Computed Fermi velocities of selected crystals of two elements

This table holds calculated Fermi velocities for 14 crystals of two elements. The calculations were done in VASP 6.6.1 at the HSE06+D3(BJ) level. Structural relaxation was done beforehand, with r2SCAN+D3(BJ). The mean atomic mass is given by the formula of each crystal and was not computed.

```
crystal             mean Fermi velocity (×10⁵ m/s)  mean atomic mass (u)
GaTe (NiAs type)                            11.474                 98.66
HgF (zinc blende)                            7.810                109.79
AsS (wurtzite)                               4.352                 53.49
GaSe (P6_3/mmc)                              8.613                 74.35
HgF (wurtzite)                               9.590                109.79
TaS2 (CdI2 type)                             6.737                 81.69
HgF (rock salt)                              7.256                109.79
AsS (zinc blende)                            8.364                 53.49
AsS (NiAs type)                             10.841                 53.49
AsS (rock salt)                             13.200                 53.49
GaTe (zinc blende)                           5.121                 98.66
TiTe2 (CdI2 type)                            4.681                101.02
TaS2 (R-3m)                                  6.774                 81.69
GaSe (rock salt)                            10.745                 74.35
```

The Fermi velocity ranges from 4.352 ×10⁵ m/s for AsS (wurtzite) to 13.200 ×10⁵ m/s for AsS (rock salt). Knowing the mean atomic mass of a crystal in this table tells little about its Fermi velocity.